**Crystals that contain arsenic: calculated elastic constant C12, band gap, volume per atom and shear modulus**

Below are calculated values of the elastic constant C12, band gap, volume per atom and shear modulus for 11 crystals that contain arsenic, obtained with PBEsol in GPAW 26.7.0. With PBEsol, calculated band gaps usually come out smaller than the measured values.

| crystal | C12 (GPa) | band gap (eV) | volume per atom (Å³) | shear modulus (GPa) |
|---|---|---|---|---|
| TaAs (WC type) | 108.5 | 0.000 | 17.08 | 114.16 |
| Ga5BAs6 (P3m1) | 48.9 | 0.000 | 21.47 | 43.70 |
| LaAs (rock salt) | 22.3 | 0.000 | 28.56 | 42.30 |
| Ag3As (Cu3Au type) | 99.6 | 0.000 | 17.02 | 29.36 |
| GaAs (Pa-3) | 42.3 | 0.000 | 21.06 | 42.01 |
| BeGeAs2 (I-42d) | 51.3 | 0.548 | 19.71 | 52.93 |
| Li3As (P6_3/mmc) | 19.9 | 0.561 | 15.99 | 30.82 |
| SrSiAs2 (I-42d) | 48.2 | 0.620 | 24.81 | 19.98 |
| Ba2AsCl (R-3m) | 18.6 | 0.966 | 35.33 | 16.44 |
| Li3As (Fm-3m) | 31.1 | 1.152 | 14.30 | 33.65 |
| Na3AsS4 (I-43m) | 14.3 | 1.359 | 21.31 | 6.89 |

On the whole, crystals with a larger band gap tend to have a lower shear modulus, although the trend is not without exceptions. BeGeAs2 and Ag3As go against this tendency: with a band gap of 0.548 eV, BeGeAs2 exceeds Ag3As (0.000 eV) in this respect, yet its shear modulus, 52.93 GPa, is higher than that of Ag3As, 29.36 GPa. Li3As (Fm-3m) likewise breaks the pattern when set beside SrSiAs2. With 1.152 eV, its band gap is larger than the 0.620 eV of SrSiAs2, but its shear modulus (33.65 GPa) is higher than that of SrSiAs2 (19.98 GPa). Of all the crystals listed, TaAs has the highest shear modulus (114.16 GPa) and Na3AsS4 the lowest (6.89 GPa).